Defect formation energy and maximum shift of a host atom of scandium vacancies

The table below lists the defect formation energy and maximum shift of a host atom of 8 scandium vacancies, calculated with PBEsol in the unnamed plane-wave code.

| crystal | crystal structure | defect | defect formation energy (eV) | max. shift of a host atom (Å) |
|---|---|---|---|---|
| Sc6GaTe2 | P-62m | Sc vacancy (12-fold site), cell of 26 atoms | 1.5 | 1.017 |
| ScZrGa2Ge2 | Amm2 | Sc vacancy, cell of 35 atoms | 2.8 | 0.150 |
| Y2Sc3N5 | R-3m | Sc vacancy (site 2 of 2), cell of 39 atoms | 10.0 | 0.150 |
| Sc5InN6 | P2/m | Sc vacancy (site 2 of 3), cell of 23 atoms | 9.7 | 0.138 |
| Sc8N5 | R-3m | Sc vacancy (site 1 of 4), cell of 51 atoms | 3.8 | 0.126 |
| Sc3Al2InN6 | P3m1 | Sc vacancy (site 3 of 3), cell of 47 atoms | 9.1 | 0.123 |
| ScAl3 | Cu3Au type | Sc vacancy, cell of 31 atoms | 2.6 | 0.065 |
| Sc5As4Se | I4/m | Sc vacancy (next to 5 As and 1 Se), cell of 29 atoms | 4.3 | 0.045 |

The smallest maximum shift of a host atom is obtained for the Sc vacancy in Sc5As4Se (0.045 Å) and the largest maximum shift of a host atom for the Sc vacancy in Sc6GaTe2 (1.017 Å). The values of defect formation energy show no clear dependence on maximum shift of a host atom here.

All defects are taken as neutral, with energies given relative to the pure elements as the source and sink of atoms.